# Calculated band gap, formation energy and lattice parameter a of crystals of space group R3 that contain oxygen

For 13 crystals of space group R3 that contain oxygen, the band gap, formation energy and lattice parameter a given here were calculated with SCAN, using VASP 6.6.1. Unlike the other columns, the mean atomic mass is obtained from the formula alone and not from the calculations.

| crystal | mean atomic mass (u) | band gap (eV) | formation energy (eV/atom) | a (Å) |
|---|---|---|---|---|
| KLiTaNbO6 | 42 | 3.2 | -2.7875 | 5.5538 |
| ScAlBi2O6 | 59 | 3.3 | -2.4286 | 5.5468 |
| Sc3BiO6 | 44 | 3.3 | -3.2015 | 5.5134 |
| LiTaNbAgO6 | 48 | 2.5 | -2.4640 | 5.3700 |
| Sc2AlBiO6 | 42 | 3.2 | -3.0538 | 5.3524 |
| NaLiTaNbO6 | 40 | 3.7 | -2.8148 | 5.3305 |
| NaLiTa2O6 | 49 | 4.1 | -2.9294 | 5.3174 |
| ScAl2BiO6 | 40 | 3.3 | -2.9243 | 5.2183 |
| Al3BiO6 | 39 | 3.1 | -2.7221 | 5.0724 |
| YAl3O6 | 27 | 5.9 | -3.4765 | 5.0116 |
| LuAl3O6 | 35 | 5.9 | -3.4605 | 4.9802 |
| Al3InO6 | 29 | 4.4 | -2.9729 | 4.9445 |
| LiTaNbHO6 | 38 | 3.3 | -2.4209 | 4.8663 |

Taken as a whole, the data suggest that a higher mean atomic mass is usually accompanied by a larger lattice parameter a. An exception is NaLiTa2O6 compared with KLiTaNbO6: its mean atomic mass is higher, 49 u against 42 u, yet its lattice parameter a, 5.3174 Å, is smaller than the 5.5538 Å of KLiTaNbO6. With 5.5538 Å, KLiTaNbO6 shows the largest lattice parameter a of the set, while LiTaNbHO6, with 4.8663 Å, shows the smallest.